## Calculated maximum atomic spin moment and surface energy of films that contain manganese

For 10 films that contain manganese I computed the maximum atomic spin moment and surface energy with PBE in VASP. The table gives the results.

\begin{tabular}{lrrrr}
\hline
crystal & crystal structure & film & max. spin moment of an atom (μB) & surface energy (J/m²) \\
\hline
V2Mn2O7(110) & C2/m & 15.3 Å & 4.3 & 0.42 \\
RbMnBr3(10-10) & P6\_3/mmc & 19.8 Å & 4.4 & 0.07 \\
MnFeNi2(110) & Pmmm & 8.3 Å & 3.7 & 1.83 \\
NbMnAs2(10-10) & P-3m1 & 12.4 Å & 3.4 & 1.02 \\
Mn3Si(110) & Fm-3m & 8.0 Å & 2.1 & 2.68 \\
MnFe2(001) & Fmmm & 12.1 Å & 2.3 & 2.51 \\
Ti2MnCo(110) & P4/mmm & 4.2 Å & 2.1 & 2.22 \\
MnFeTe2(11-20) & P-3m1 & 4.1 Å & 4.1 & 0.32 \\
EuMnO2(11-20) & R-3m & 3.4 Å & 6.5 & 0.56 \\
MnGaGe(100) & P4/nmm & 3.9 Å & 3.2 & 1.08 \\
\hline
\end{tabular}

Most crystals with a higher surface energy have a smaller maximum atomic spin moment. Compared with MnFeTe2(11-20), EuMnO2(11-20) has a higher surface energy (0.56 J/m² against 0.32 J/m²) and still a maximum atomic spin moment that is larger (6.5 μB against 4.1 μB). Mn3Si(110) has the highest surface energy in the table (2.68 J/m²), and RbMnBr3(10-10) has the lowest surface energy (0.07 J/m²).